# Calculated electron affinity, band gap and ionisation energy of films with (10-11) faces

For each of 12 films with (10-11) faces, the table shows the electron affinity, band gap and ionisation energy. These are calculated values (r2SCAN, VASP). The structures come from an earlier relaxation with PBE.

| crystal | crystal structure | film | electron affinity (eV) | band gap (eV) | ionisation energy (eV) |
|---|---|---|---|---|---|
| C(10-11) | P6_3/mmc | 12.5 Å, H-capped | 0.444 | 2.6 | 3.075 |
| Rb2O(10-11) | R-3m | 18.2 Å | 1.127 | 0.5 | 1.610 |
| Lu2O3(10-11) | P-3m1 | 10.9 Å | 1.769 | 0.2 | 1.979 |
| K3P(10-11) | P6_3/mmc | 8.9 Å | 1.867 | 0.2 | 2.049 |
| MgSiO3(10-11) | R-3 | 8.0 Å | 1.978 | 3.8 | 5.772 |
| Li2HfN2(10-11) | P-3m1 | 10.0 Å | 2.045 | 1.5 | 3.513 |
| BaCd2As2(10-11) | P-3m1 | 10.6 Å | 2.866 | 1.0 | 3.862 |
| CaZn2Sb2(10-11) | P-3m1 | 10.4 Å | 3.518 | 0.7 | 4.241 |
| BaAg2S2(10-11) | P-3m1 | 13.5 Å | 3.712 | 1.3 | 4.967 |
| NaSbO3(10-11) | R-3 | 9.0 Å | 4.262 | 2.3 | 6.600 |
| In2S3(10-11) | R-3c | 8.2 Å | 5.232 | 1.8 | 7.057 |
| GeO2(10-11) | P3_221 | 10.5 Å | 6.554 | 1.4 | 7.952 |

GeO2(10-11) has the highest ionisation energy in the table, at 7.952 eV. Rb2O(10-11) has the lowest ionisation energy, at 1.610 eV. As a rule, a larger electron affinity comes with a higher ionisation energy here, with some exceptions. Lu2O3(10-11) and C(10-11) are an exception. Lu2O3(10-11) has a larger electron affinity than C(10-11) (1.769 eV and 0.444 eV), but a lower ionisation energy (1.979 eV and 3.075 eV).